Computed volume per atom, density, band gap and formation energy of crystals that contain tin

Calculations with PBEsol in ABINIT gave volume per atom, density, band gap and formation energy for 9 crystals that contain tin. The table collects the results.

```
crystal	structure	volume per atom (Å³)	density (g/cm³)	band gap (eV)	formation energy (eV/atom)
Si3SnO8	C2	15.60	2.94	3.5	-2.4625
Li4SnO4	Cmcm	10.47	3.71	2.7	-1.8903
Ba2TiSnO6	P4mm	13.45	6.63	2.5	-2.7468
HfSiSn2O8	Cmmm	11.07	7.15	2.2	-2.3533
HfSnO4	I4_1/amd	12.87	7.77	2.4	-2.3949
SnPb7	P3m1	40.48	8.05	0.0	0.3015
InNiSn	half-Heusler	19.35	8.36	0.0	-0.2179
RhSn2	fluorite	21.12	8.92	0.0	-0.4379
HfNiSn	half-Heusler	18.37	10.72	0.4	-0.6919
```

In the table, 5 crystals contain oxygen. Their mean band gap is 2.7 eV, against 0.1 eV for the rest. The table shows a tendency. As the band gap grows, the density mostly falls. The tendency fails for HfNiSn and SnPb7. The band gap is 0.4 eV for HfNiSn and 0.0 eV for SnPb7. The density is 10.72 g/cm³ for HfNiSn and 8.05 g/cm³ for SnPb7, so that of HfNiSn is higher.